# Change in volume per atom and substitution energy across a set of ruthenium-doped crystals

For 15 ruthenium-doped crystals, we calculated the change in volume per atom and substitution energy with r2SCAN+rVV10, running the unnamed code. Here is what came out.

| crystal | crystal structure | defect | change in volume (%) | substitution energy (eV) |
|---|---|---|---|---|
| LiLa2FeO6 | R-3 | Ru-doped, cell of 40 atoms | 2.0 | 0.929 |
| FeNi3 | Cu3Au type | Ru-doped, cell of 32 atoms | 1.0 | 0.947 |
| Ta5NbN6 | Cm | Ru-doped, cell of 24 atoms | 0.7 | 4.619 |
| ZnS | P6_3mc | Ru-doped, cell of 32 atoms | 0.1 | 3.429 |
| Cu2ZnSnS4 | I-42m | Ru-doped, cell of 40 atoms | 0.1 | 2.841 |
| LaNbO4 | I4_1/a | Ru-doped, cell of 48 atoms | 0.0 | 8.081 |
| Rh | fcc | Ru-doped, cell of 27 atoms | −0.1 | −0.052 |
| VIr3 | Cu3Au type | Ru-doped, cell of 32 atoms | −0.1 | 0.377 |
| Ir5Sn7 | I4mm | Ru-doped, cell of 36 atoms | −0.2 | 0.333 |
| Ir3W | P6_3/mmc | Ru-doped, cell of 24 atoms | −0.2 | −0.057 |
| HfSiO4 | I4_1/amd | Ru-doped, cell of 48 atoms | −0.5 | 11.028 |
| Ta2O5 | Cmmm | Ru-doped, cell of 28 atoms | −1.0 | 8.053 |
| PbSe | rock salt | Ru-doped, cell of 54 atoms | −1.8 | 2.977 |
| InP | zinc blende | Ru-doped, cell of 32 atoms | −1.9 | 1.885 |
| PtSe2 | CdI2 type | Ru-doped, cell of 27 atoms | −3.5 | 0.528 |

The change in volume per atom is largest for Ru-doped LiLa2FeO6 and smallest for Ru-doped PtSe2, with values of 2.0 % and −3.5 %. As far as this table goes, the substitution energy and the change in volume per atom look unrelated. We treat the defects as neutral, with energies given for exchange of atoms with the pure elements.